# Computed maximum shift of a host atom, defect formation energy and outward shift of the neighbours of selected point defects in crystals that contain nitrogen

The following entries cover 12 point defects in crystals that contain nitrogen. Their maximum shift of a host atom, defect formation energy and outward shift of the neighbours are calculated values, obtained with PET-OMat-S in UPET.

| crystal | crystal structure | defect | max. shift of a host atom (Å) | defect formation energy (eV) | mean outward shift of neighbours (Å) |
|---|---|---|---|---|---|
| AlGa5N6 | Cm | Al-on-Ga antisite (site 1 of 5), cell of 36 atoms | 0.06 | −1.85 | −0.06 |
| TaNbVN3 | P3m1 | Ta-on-V antisite, cell of 24 atoms | 0.04 | −0.26 | 0.03 |
| NbMo3N4 | P-6m2 | Mo vacancy (site 2 of 2), cell of 31 atoms | 0.14 | 0.71 | 0.03 |
| GaInAsN | P3m1 | Ga-on-As antisite, cell of 36 atoms | 0.09 | 1.71 | 0.02 |
| Ta5MoN6 | P-31m | Ta vacancy (site 1 of 3), cell of 35 atoms | 0.17 | 1.74 | 0.04 |
| TiTaCN | R3m | N vacancy, cell of 27 atoms | 0.09 | 1.81 | 0.04 |
| TaMoN2 | P-3m1 | Ta vacancy, cell of 35 atoms | 0.15 | 1.82 | 0.01 |
| HfMoCN | P3m1 | C-on-N antisite, cell of 36 atoms | 0.01 | 1.85 | 0.00 |
| AlGa2N3 | Imm2 | Ga-on-Al antisite, cell of 30 atoms | 0.06 | 1.87 | 0.06 |
| TiMo3N4 | P6_3/mmc | Ti vacancy, cell of 31 atoms | 0.13 | 4.21 | 0.05 |
| Al3Ga5N8 | P3m1 | Ga vacancy (site 5 of 5), cell of 47 atoms | 0.21 | 6.98 | 0.20 |
| Y2ScAlN4 | R-3m | Y vacancy, cell of 31 atoms | 0.15 | 7.81 | 0.12 |

In this table the highest defect formation energy belongs to the Y vacancy in Y2ScAlN4 (7.81 eV) and the lowest to the Al-on-Ga antisite in AlGa5N6 (−1.85 eV). Crystals with a larger outward shift of the neighbours tend to have a higher defect formation energy as well, although the relation is not strict. Compared with the C-on-N antisite in HfMoCN, the Ta-on-V antisite in TaNbVN3 has the larger outward shift of the neighbours (0.03 Å against 0.00 Å) and yet the lower defect formation energy (−0.26 eV against 1.85 eV). The defects are neutral, and their energies are for atoms exchanged with the pure elements.